For 19 crystals of space group P-6m2, density and volume per atom were calculated with PBE+D3(BJ), using GPAW 26.7.0. The results are tabulated below. Unlike the other columns, mean atomic mass is fixed by the formula.

<table>
<tr><th>crystal</th><th>mean atomic mass (u)</th><th>density (g/cm³)</th><th>volume per atom (Å³)</th></tr>
<tr><td>NbBi2SbBr2</td><td>132.1</td><td>8.48</td><td>25.875</td></tr>
<tr><td>TaBiSe4</td><td>117.6</td><td>8.11</td><td>24.076</td></tr>
<tr><td>TaMoTe2Se2</td><td>115.0</td><td>8.56</td><td>22.312</td></tr>
<tr><td>NbBiSe4</td><td>103.0</td><td>7.14</td><td>23.929</td></tr>
<tr><td>ZrWTe2S2</td><td>99.1</td><td>7.69</td><td>21.394</td></tr>
<tr><td>W2TeS3</td><td>98.6</td><td>8.67</td><td>18.872</td></tr>
<tr><td>NbAsTe2Se2</td><td>96.8</td><td>6.84</td><td>23.517</td></tr>
<tr><td>GaTlSeS</td><td>96.3</td><td>6.16</td><td>25.954</td></tr>
<tr><td>TiWSe4</td><td>91.3</td><td>7.44</td><td>20.363</td></tr>
<tr><td>ReSnSe2S2</td><td>87.8</td><td>6.98</td><td>20.909</td></tr>
<tr><td>PtW3S8</td><td>83.6</td><td>7.87</td><td>17.638</td></tr>
<tr><td>WMoBr2N2</td><td>77.9</td><td>8.94</td><td>14.477</td></tr>
<tr><td>ScNbSb2Cl2</td><td>75.4</td><td>5.67</td><td>22.066</td></tr>
<tr><td>ZrReS4</td><td>67.6</td><td>5.83</td><td>19.258</td></tr>
<tr><td>TiMoSe2S2</td><td>61.0</td><td>5.34</td><td>18.979</td></tr>
<tr><td>V2SeS3</td><td>46.2</td><td>4.48</td><td>17.097</td></tr>
<tr><td>TaAlO4</td><td>45.3</td><td>6.66</td><td>11.308</td></tr>
<tr><td>GeSiC2</td><td>31.2</td><td>3.47</td><td>14.917</td></tr>
<tr><td>B7SbP8</td><td>27.8</td><td>2.90</td><td>15.955</td></tr>
</table>

The table shows a tendency for volume per atom to follow mean atomic mass. Crystals with a higher mean atomic mass mostly have a larger volume per atom. An exception: W2TeS3 has a higher mean atomic mass than ScNbSb2Cl2 (98.6 u, 75.4 u), while its volume per atom of 18.872 Å³ is smaller than the 22.066 Å³ of ScNbSb2Cl2. For the 3 crystals that contain bismuth, the mean volume per atom comes to 24.627 Å³. The other crystals give 19.064 Å³. The largest volume per atom in the table belongs to GaTlSeS (25.954 Å³), the smallest to TaAlO4 (11.308 Å³).